**Net spin moment per atom and band gap of crystals that contain sodium**

Calculations with r2SCAN in the unnamed plane-wave code were carried out for 9 crystals that contain sodium, and the resulting net spin moment per atom and band gap are collected in the table. Geometries were taken from a previous relaxation with PBE. The mean atomic mass in the table is not a result of the calculations but follows directly from the formula.

```
crystal	structure	net moment per atom (μB)	band gap (eV)	mean atomic mass (u)
NaVH3O	P-1	0.17	0.153	15.5
NaMnO2	C2/m	0.00	2.219	27.5
Na4CrPtF12	R-3m	0.11	0.000	31.5
Na2CoSnO4	C2/m	0.38	1.139	36.0
NaNdO2	I4_1/amd	0.75	1.982	49.8
Cs2NaMoF6	Fm-3m	0.30	3.082	49.9
Ba3NaRu2O9	P6_3/mmc	0.33	0.000	52.1
NaNdS2	R-3m	0.75	1.343	57.8
Na3LiFe4Se8	P1	0.00	1.131	58.2
```

When net spin moment per atom is compared with band gap, no clear pattern is found for these crystals.

Whether each of these crystals can be made is not settled by calculations like these, and some exist only on paper.